We calculated the volume per atom, density and formation energy of 7 crystals of space group P2_1/m. The method was PBEsol. The calculations ran in GPAW.

```
crystal   volume per atom (Å³)  density (g/cm³)  formation energy (eV/atom)
CsLuSeS                  28.43            6.117                      -1.764
HfTiSiGe                 16.24            8.359                      -0.773
WMoSi4                   13.37            8.119                      -0.519
BaSrPb4                  35.13            8.301                      -0.455
Ru2SiGe                  13.92            9.034                      -0.426
AuSn                     21.52           12.181                      -0.201
CuAg                     14.13           10.072                       0.077
```

As a rule, a higher formation energy goes with a higher density in this table. Compare WMoSi4 with HfTiSiGe. WMoSi4 has a formation energy of -0.519 eV/atom, HfTiSiGe one of -0.773 eV/atom. Still, WMoSi4 has a lower density, with 8.119 g/cm³ against 8.359 g/cm³. No crystal in the table has a density above that of AuSn, which is 12.181 g/cm³. No crystal has one below that of CsLuSeS, which is 6.117 g/cm³.